**Films with (001) faces: calculated surface energy, electron affinity, ionisation energy and minimum direct gap**

This table collects the calculated surface energy, electron affinity, ionisation energy and minimum direct gap of 8 films with (001) faces. GPAW serves for all calculations, which use r2SCAN.

| crystal | crystal structure | film | surface energy (J/m²) | electron affinity (eV) | ionisation energy (eV) | minimum direct gap (eV) |
|---|---|---|---|---|---|---|
| AuTeI(001) | P2_1/c | 10.7 Å | 0.180 | 4.9 | 6.20 | 1.3 |
| In2O3(001) | C2/m | 19.8 Å | 0.994 | 5.4 | 6.73 | 1.4 |
| CaSO4(001) | Cmcm | 3.5 Å | 0.467 | 1.5 | 7.14 | 6.2 |
| TaAlO4(001) | P2/c | 7.3 Å | 1.783 | 3.5 | 6.91 | 3.4 |
| CsClO4(001) | F-43m | 16.2 Å | 0.068 | 1.1 | 7.40 | 6.3 |
| Pb3TeSe2(001) | Immm | 19.8 Å | 0.407 | 4.0 | 4.56 | 0.5 |
| CaI2(001) | Pnnm | 13.7 Å | 0.286 | 2.2 | 6.40 | 4.2 |
| CaSe(001) | rock salt | 14.7 Å | 0.444 | 2.4 | 5.01 | 2.6 |

With 7.40 eV, CsClO4(001) reaches the highest ionisation energy of the set. Pb3TeSe2(001) marks the other end with 4.56 eV. A higher ionisation energy mostly goes with a larger minimum direct gap in this set. One exception is AuTeI(001): its ionisation energy is higher than that of CaSe(001) (6.20 eV against 5.01 eV), yet its minimum direct gap is smaller (1.3 eV against 2.6 eV). The 4 crystals that contain oxygen have a mean ionisation energy of 7.04 eV, and the remaining ones a mean ionisation energy of 5.54 eV.